Calculated elastic constant C12, volume per atom and elastic constant C11 of crystals of space group P3m1

What follows is a table of 10 crystals of space group P3m1 with their elastic constant C12, volume per atom and elastic constant C11, each value calculated with MACE-MPA-0 in MACE.

```
crystal     C12 (GPa)  volume per atom (Å³)  C11 (GPa)
ZrTiMo2N4       198.7                10.545        540
Nb2WCN2         251.8                10.739        549
HfRuN            96.2                13.272        192
MgCdCoO3         82.3                13.731        145
Al6CoNiRu        83.3                15.710        166
InCuAu           84.3                18.076        131
AlB2Sb2P         20.9                18.632         72
Mg3HgSe2S2       42.0                26.218         76
MnCdAsI          47.6                26.287         35
SiSn3Pb2         29.1                34.972         52
```

The elastic constant C11 follows the elastic constant C12 fairly well, in the sense that crystals whose elastic constant C12 is higher mostly have a higher elastic constant C11 too. MnCdAsI and AlB2Sb2P go against the trend. With an elastic constant C12 of 47.6 GPa, MnCdAsI lies above AlB2Sb2P at 20.9 GPa, while its elastic constant C11 is lower, at 35 GPa against 72 GPa. No crystal in the table has an elastic constant C12 above that of Nb2WCN2, which is 251.8 GPa, or below that of AlB2Sb2P, which is 20.9 GPa.